The table lists the electron affinity, ionisation energy and minimum direct gap of 8 films with (010) faces. All values were calculated with PBE in GPAW 26.7.0. Before these calculations, all structures had been relaxed with r2SCAN.

| crystal | crystal structure | film | electron affinity (eV) | ionisation energy (eV) | minimum direct gap (eV) |
|---|---|---|---|---|---|
| SiGe3(010) | Imm2 | 6.5 Å, H-capped | 3.596 | 4.482 | 0.9 |
| AlGaIn2P4(010) | Cm | 4.0 Å | 3.489 | 5.522 | 2.2 |
| SiGeSnN4(010) | P2_1/m | 4.7 Å | 5.503 | 5.663 | 0.2 |
| Au2O3(010) | Fdd2 | 12.8 Å | 5.764 | 6.043 | 0.3 |
| GaAlSb2(010) | Pmc2_1 | 22.5 Å | 3.791 | 4.416 | 0.7 |
| CaC2(010) | C2/c | 4.1 Å | 2.514 | 5.894 | 3.5 |
| In3SbP2(010) | Imm2 | 19.3 Å | 4.250 | 4.580 | 0.3 |
| Zn2BeSeS2(010) | Imm2 | 16.7 Å | 3.185 | 5.830 | 2.6 |

Crystals with a larger electron affinity tend to have a smaller minimum direct gap. One exception concerns Au2O3(010) and SiGeSnN4(010). Of the two, Au2O3(010) has the larger electron affinity, at 5.764 eV compared with 5.503 eV. Its minimum direct gap of 0.3 eV is nevertheless larger than the 0.2 eV found for SiGeSnN4(010). Of the crystals listed, CaC2(010) has the largest minimum direct gap, at 3.5 eV. The smallest minimum direct gap belongs to SiGeSnN4(010), at 0.2 eV.